# Calculated densities of crystals that contain calcium

The following entries cover 13 crystals that contain calcium. Their densities are calculated values, obtained with PBE in VASP 6.6.1. The column of mean atomic mass is fixed by the formula of each crystal and is not a computed result.

| crystal | structure | mean atomic mass (u) | density (g/cm³) |
|---|---|---|---|
| Ca3Pb2 | Pm-3m | 107 | 4.22 |
| Ca3HfI | Pm-3m | 85 | 3.61 |
| CaSnSe | P6_3/mmc | 79 | 4.61 |
| Ca4BeBi | F-43m | 63 | 3.04 |
| CaZr3N2 | P-4m2 | 57 | 6.31 |
| CaAlBrCl3 | Cmmm | 42 | 1.37 |
| CaTi2N2 | P3m1 | 33 | 4.07 |
| CaSi2 | CdI2 type | 32 | 2.46 |
| CaF | Cm | 30 | 2.21 |
| CaC | Cmcm | 26 | 2.63 |
| CaF2 | P4/mmm | 26 | 3.05 |
| Ca2H3 | P6/mmm | 17 | 1.55 |
| CaH8 | Cmm2 | 5 | 0.62 |

Crystals with a higher density tend to have a higher mean atomic mass as well, although the relation is not strict. The tendency does not hold for CaF2 and CaAlBrCl3. With a density of 3.05 g/cm³, CaF2 exceeds CaAlBrCl3 (1.37 g/cm³), while its mean atomic mass of 26 u is lower than the 42 u of CaAlBrCl3. Density equals mean atomic mass divided by volume per atom. For CaAlBrCl3 the volume per atom is 51.24 Å³, against 14.17 Å³ for CaF2, and this is enough to make CaAlBrCl3 the less dense crystal even though its atoms are heavier.